**Films with (001) faces: calculated ionisation energy, electron affinity and band gap**

We calculated the ionisation energy, electron affinity and band gap of 10 films with (001) faces with r2SCAN as implemented in VASP 6.6.1, and the table that follows reports the values obtained.

| crystal | crystal structure | film | ionisation energy (eV) | electron affinity (eV) | band gap (eV) |
|---|---|---|---|---|---|
| C(001) | Ia-3 | 4.5 Å, H-capped | 4.043 | 0.736 | 3.3 |
| MgO(001) | rock salt | 12.5 Å | 5.448 | 1.120 | 4.3 |
| MgS(001) | rock salt | 7.8 Å | 5.811 | 2.383 | 3.4 |
| HfO2(001) | Pnma | 9.8 Å | 7.892 | 3.549 | 4.3 |
| PbSe(001) | rock salt | 15.4 Å | 4.592 | 3.583 | 1.0 |
| TiO2(001) | Pnma | 13.5 Å | 6.887 | 3.880 | 3.0 |
| GaAs(001) | Pa-3 | 7.1 Å | 5.492 | 3.917 | 1.6 |
| CdO(001) | P4_2/mnm | 3.6 Å | 6.127 | 4.557 | 1.6 |
| AgReO4(001) | I4_1/a | 8.5 Å | 7.362 | 5.168 | 2.2 |
| AuO(001) | C2/c | 5.1 Å | 6.319 | 6.040 | 0.3 |

A close match in electron affinity between HfO2(001) and PbSe(001), 3.549 eV compared with 3.583 eV, does not carry over to the band gap, which is 4.3 eV for the former and 1.0 eV for the latter. A general tendency emerges from the data, in that a smaller band gap is usually found in crystals with a larger electron affinity.

Not all crystals follow the trend, as AgReO4(001) and PbSe(001) show. The electron affinity is larger for AgReO4(001) (5.168 eV versus 3.583 eV), but the band gap of AgReO4(001), 2.2 eV, is larger than that of PbSe(001), 1.0 eV. A second departure from this tendency appears for HfO2(001) and C(001): although HfO2(001) has the larger electron affinity (3.549 eV against 0.736 eV), its band gap of 4.3 eV is larger than the 3.3 eV found for C(001).